For 6 crystals that contain sulfur, the density and formation energy were calculated with MACE-MPA-0+D3(BJ), using MACE, and the results are collected in the table.

| crystal | density (g/cm³) | formation energy (eV/atom) |
|---|---|---|
| Na3S2O (P3) | 2.23 | −1.1362 |
| ZrTi3S8 (Cmmm) | 3.44 | −1.3382 |
| Zn4SeS3 (Amm2) | 4.46 | −0.8162 |
| AlGaCu2Se2S2 (C2) | 4.66 | −0.6456 |
| Sn2SeS3 (Pmc2_1) | 4.98 | −0.5151 |
| MnReS4 (P-1) | 5.84 | −0.6169 |

In most pairs of crystals, the one with the higher formation energy also has the higher density. The formation energy of Na3S2O is higher than that of ZrTi3S8, −1.1362 eV/atom compared with −1.3382 eV/atom, and still its density is lower: 2.23 g/cm³ for Na3S2O, 3.44 g/cm³ for ZrTi3S8. The highest formation energy in this set belongs to Sn2SeS3 (−0.5151 eV/atom) and the lowest to ZrTi3S8 (−1.3382 eV/atom).